### Results for crystals of space group Fd-3m: calculated band gap, mean nearest-neighbour distance and maximum zone-centre phonon frequency without LO shift

Calculations with r2SCAN in the unnamed code provided the band gap, mean nearest-neighbour distance and maximum zone-centre phonon frequency without LO shift of 12 crystals of space group Fd-3m, which are presented in the following table. It should be added that the mean atomic mass follows from the formula alone and is not an outcome of the calculations.

| crystal | band gap (eV) | mean nearest-neighbour distance (Å) | max. phonon at Γ, no LO shift (cm⁻¹) | mean atomic mass (u) |
|---|---|---|---|---|
| LiGa | 0.00 | 2.67 | 364.5 | 38 |
| V2C | 0.00 | 2.01 | 741.7 | 38 |
| Co3S4 | 0.00 | 2.16 | 412.3 | 44 |
| NaIn | 0.00 | 3.17 | 176.2 | 69 |
| Ge3Sb4 | 0.00 | 2.72 | 182.8 | 101 |
| Si3N4 | 4.03 | 1.80 | 981.0 | 20 |
| Hf3N4 | 1.29 | 2.11 | 817.9 | 84 |
| NaTe2O6 | 0.00 | 2.10 | 606.5 | 42 |
| Zr3N4 | 0.97 | 2.14 | 785.2 | 47 |
| AgPO3 | 1.30 | 1.85 | 840.5 | 37 |
| Gd2Ti2O7 | 3.19 | 2.03 | 767.9 | 47 |
| Al3Te4 | 0.00 | 2.71 | 310.1 | 84 |

The data suggest an inverse tendency: where the maximum zone-centre phonon frequency without LO shift is higher, the mean nearest-neighbour distance is usually smaller. One departure from the trend concerns Hf3N4 and V2C. With 817.9 cm⁻¹ against 741.7 cm⁻¹, Hf3N4 has the higher maximum zone-centre phonon frequency without LO shift, but its mean nearest-neighbour distance (2.11 Å) is larger than that of V2C (2.01 Å).